**Calculated gap between filled and empty levels and distance to the site's neighbours of chromium-doped crystals that contain oxygen**

The table holds calculated gap between filled and empty levels and distance to the site's neighbours for 11 chromium-doped crystals that contain oxygen. The method was r2SCAN, and the program was the unnamed code.

```json
[
  {"crystal": "SnO2", "crystal structure": "P4_2/mnm", "defect": "Cr-doped, cell of 24 atoms", "gap between filled and empty levels (eV)": 0.6, "mean distance to neighbours (Å)": 1.949},
  {"crystal": "InGaZnO4", "crystal structure": "R3m", "defect": "Cr-doped, cell of 28 atoms", "gap between filled and empty levels (eV)": 1.6, "mean distance to neighbours (Å)": 2.046},
  {"crystal": "BiFeO3", "crystal structure": "R3c", "defect": "Cr-doped, cell of 40 atoms", "gap between filled and empty levels (eV)": 1.7, "mean distance to neighbours (Å)": 2.096},
  {"crystal": "NiMoO4", "crystal structure": "P2/c", "defect": "Cr-doped, cell of 24 atoms", "gap between filled and empty levels (eV)": 0.0, "mean distance to neighbours (Å)": 1.981},
  {"crystal": "MnSnO3", "crystal structure": "R-3", "defect": "Cr-doped, cell of 40 atoms", "gap between filled and empty levels (eV)": 0.0, "mean distance to neighbours (Å)": 2.004},
  {"crystal": "HfO2", "crystal structure": "P4_2/nmc", "defect": "Cr-doped, cell of 24 atoms", "gap between filled and empty levels (eV)": 2.5, "mean distance to neighbours (Å)": 1.835},
  {"crystal": "Ta2O5", "crystal structure": "Cmmm", "defect": "Cr-doped, cell of 28 atoms", "gap between filled and empty levels (eV)": 1.2, "mean distance to neighbours (Å)": 1.882},
  {"crystal": "Al2O3", "crystal structure": "R-3c", "defect": "Cr-doped, cell of 40 atoms", "gap between filled and empty levels (eV)": 3.9, "mean distance to neighbours (Å)": 1.970},
  {"crystal": "SiO2", "crystal structure": "P4_2/mnm", "defect": "Cr-doped, cell of 48 atoms", "gap between filled and empty levels (eV)": 0.6, "mean distance to neighbours (Å)": 1.868},
  {"crystal": "ZrSiO4", "crystal structure": "I4_1/amd", "defect": "Cr-doped, cell of 48 atoms", "gap between filled and empty levels (eV)": 1.8, "mean distance to neighbours (Å)": 1.740},
  {"crystal": "Ni2SiO4", "crystal structure": "spinel", "defect": "Cr-doped, cell of 28 atoms", "gap between filled and empty levels (eV)": 1.3, "mean distance to neighbours (Å)": 1.801}
]
```

The distance to the site's neighbours ranges from 1.740 Å for Cr-doped ZrSiO4 to 2.096 Å for Cr-doped BiFeO3. Is the gap between filled and empty levels related to the distance to the site's neighbours here? The table shows no clear link. Split the table in two. The 3 crystals that contain silicon have a mean distance to the site's neighbours of 1.803 Å. The rest have 1.970 Å.